For 14 crystals that contain silicon, the bulk modulus, elastic constant C13, elastic constant C11 and density given below were calculated at the PET-OMAD-S level using UPET.

| crystal | bulk modulus (GPa) | C13 (GPa) | C11 (GPa) | density (g/cm³) |
|---|---|---|---|---|
| VSi5C6 (P-4m2) | 210 | 145.0 | 427.11 | 3.461 |
| Si2GeSn (P-4m2) | 66 | 49.1 | 120.33 | 4.288 |
| Si2Ge2Sn (R3m) | 65 | 43.2 | 104.25 | 4.520 |
| TaSi7C8 (P3m1) | 210 | 81.7 | 434.03 | 4.545 |
| MoSiC2 (P6_3mc) | 211 | 142.8 | 318.12 | 5.372 |
| CdCu2SiSe4 (I-4) | 67 | 57.9 | 87.38 | 5.505 |
| CaRh2Si2 (I4/mmm) | 125 | 78.2 | 221.58 | 6.152 |
| La2Sc2SiPb (I4mm) | 58 | 37.7 | 124.98 | 6.277 |
| TiWMo2Si8 (I-4m2) | 185 | 98.9 | 383.18 | 6.688 |
| Nb2SiC (P4/mmm) | 207 | 94.7 | 330.45 | 6.777 |
| Hf2Si2PI (P4mm) | 59 | 30.1 | 203.15 | 8.084 |
| TiTaSiC (R3m) | 180 | 130.1 | 277.65 | 8.452 |
| NbW3Si7Ge (I4mm) | 198 | 95.8 | 418.76 | 9.158 |
| Ti3Ta3Si2B (P-62m) | 171 | 107.2 | 318.19 | 9.390 |

The elastic constant C11 ranges from 87.38 GPa for CdCu2SiSe4 to 434.03 GPa for TaSi7C8. A higher bulk modulus is, for the most part, accompanied by a higher elastic constant C11. The tendency does not hold for MoSiC2 compared with NbW3Si7Ge. Although the bulk modulus of MoSiC2 is higher, 211 GPa as opposed to 198 GPa, its elastic constant C11 of 318.12 GPa is lower than the 418.76 GPa of NbW3Si7Ge. Separating the table into the 5 crystals that contain carbon and the rest gives mean values of elastic constant C11 of 357.47 GPa and 220.20 GPa, respectively.